Table of nitrogen vacancies in crystals that contain nitrogen with computed outward shift of the neighbours and maximum shift of a host atom

The table below lists outward shift of the neighbours and maximum shift of a host atom for 8 nitrogen vacancies in crystals that contain nitrogen, all calculated with MACE-MPA-0 in MACE.

```
crystal,crystal structure,defect,mean outward shift of neighbours (Å),max. shift of a host atom (Å)
In3AsPN,Imm2,"N vacancy, cell of 29 atoms",-0.07,0.238
Zr3N4,Fd-3m,"N vacancy, cell of 27 atoms",0.17,0.198
ScAl3Ga4N8,Pm,"N vacancy (site 1 of 8), cell of 31 atoms",-0.13,0.184
Al2GaN3,Cmc2_1,"N vacancy (site 2 of 3), cell of 47 atoms",-0.09,0.183
ScAl2Ga3N6,P31m,"N vacancy (next to 1 Al and 3 Ga), cell of 35 atoms",-0.08,0.143
Sc4InN5,R-3m,"N vacancy (site 3 of 3), cell of 29 atoms",0.14,0.140
ZrTi2N3,P2/m,"N vacancy (site 1 of 4), cell of 23 atoms",0.05,0.115
Ti3CN2,P-3m1,"N vacancy, cell of 23 atoms",0.06,0.067
```

Looking at the maximum shift of a host atom, the N vacancy in In3AsPN sits at the top with 0.238 Å, while the N vacancy in Ti3CN2 is at the bottom with 0.067 Å. Sorting the table by outward shift of the neighbours does not bring the maximum shift of a host atom into any clear order.